Listed below are the mean nearest-neighbour distance and density of 16 crystals of two elements, as calculated with r2SCAN+SOC in the unnamed plane-wave code. The mean atomic mass in the table is not a calculated result. It follows directly from the formula.

```
crystal    structure  mean atomic mass (u)  mean nearest-neighbour distance (Å)  density (g/cm³)
CaF2        fluorite                    26                                 2.36              3.2
In2O3            R3m                    56                                 2.12              6.9
V6Mo             R-3                    57                                 2.55              7.0
Zr2N       CdI2 type                    65                                 2.28              6.6
Ga13Ge2         R-3m                    70                                 2.42              5.0
Ni3Sb       P6_3/mmc                    74                                 2.57              9.8
GaMo3          Pm-3n                    89                                 2.54              9.9
HfC        rock salt                    95                                 2.32             12.7
Si5Pb3          Pmm2                    95                                 2.50              5.9
Nb3Rh          Pm-3n                    95                                 2.65              9.3
Ga3Au          Pm-3n                   102                                 2.69              9.5
Nb3Te4        P6_3/m                   113                                 2.81              7.1
BaRh2    cubic Laves                   114                                 2.94              9.4
TaAg4           I4/m                   122                                 2.85             11.9
Pt7Sb          Fm-3m                   186                                 2.82             19.4
TaPt3     Cu3Au type                   192                                 2.81             20.4
```

Looking at the mean nearest-neighbour distance column, the values range from 2.12 Å for In2O3 up to 2.94 Å for BaRh2. Crystals with a larger mean nearest-neighbour distance mostly have a higher mean atomic mass as well. V6Mo and HfC go against this tendency. With a mean nearest-neighbour distance of 2.55 Å, V6Mo is above HfC (2.32 Å), while the mean atomic mass of V6Mo, 57 u, is lower than that of HfC, 95 u. Nb3Te4 has a mean nearest-neighbour distance of 2.81 Å and Pt7Sb one of 2.82 Å, nearly the same. The mean atomic mass, however, comes out as 113 u for Nb3Te4 and 186 u for Pt7Sb.